### Calculated work function, density of states near the Fermi level, surface energy and mean nearest-neighbour distance of films with (100) faces

This page gives calculated work function, density of states near the Fermi level, surface energy and mean nearest-neighbour distance for 9 films with (100) faces. The calculations were done in Quantum ESPRESSO 7.5 at the PBEsol level.

<table>
<tr><th>crystal</th><th>crystal structure</th><th>film</th><th>work function (eV)</th><th>DOS within 0.2 eV of the Fermi level (states/eV per atom)</th><th>surface energy (J/m²)</th><th>mean nearest-neighbour distance (Å)</th></tr>
<tr><td>TiIrO4(100)</td><td>Cmmm</td><td>9.6 Å</td><td>5.928</td><td>0.62</td><td>1.5</td><td>1.922</td></tr>
<tr><td>VO2(100)</td><td>P4_2/mnm</td><td>4.5 Å</td><td>5.411</td><td>0.39</td><td>0.8</td><td>1.788</td></tr>
<tr><td>ZrCo2Si2(100)</td><td>I4/mmm</td><td>3.7 Å</td><td>4.711</td><td>0.90</td><td>2.7</td><td>2.302</td></tr>
<tr><td>NbNi3(100)</td><td>I4/mmm</td><td>5.4 Å</td><td>4.559</td><td>1.17</td><td>2.9</td><td>2.474</td></tr>
<tr><td>WMoSi4(100)</td><td>C2/m</td><td>7.8 Å</td><td>4.510</td><td>0.56</td><td>2.7</td><td>2.532</td></tr>
<tr><td>MnFe6(100)</td><td>C2/m</td><td>8.7 Å</td><td>4.407</td><td>1.14</td><td>3.1</td><td>2.391</td></tr>
<tr><td>SrRu2As2(100)</td><td>I4/mmm</td><td>4.2 Å</td><td>4.355</td><td>0.85</td><td>1.5</td><td>2.527</td></tr>
<tr><td>CaCoAgAs2(100)</td><td>I-4m2</td><td>6.2 Å</td><td>4.104</td><td>0.60</td><td>0.8</td><td>2.491</td></tr>
<tr><td>InHg2(100)</td><td>I4/mmm</td><td>3.7 Å</td><td>4.002</td><td>0.56</td><td>0.5</td><td>3.131</td></tr>
</table>

The mean nearest-neighbour distance ranges from 1.788 Å for VO2(100) up to 3.131 Å for InHg2(100). There is a rough trend that the work function is smaller where the mean nearest-neighbour distance is larger. WMoSi4(100) and CaCoAgAs2(100) go the other way. Although the mean nearest-neighbour distance of WMoSi4(100) (2.532 Å) is larger than that of CaCoAgAs2(100) (2.491 Å), the work function of WMoSi4(100) (4.510 eV) is larger than that of CaCoAgAs2(100) (4.104 eV).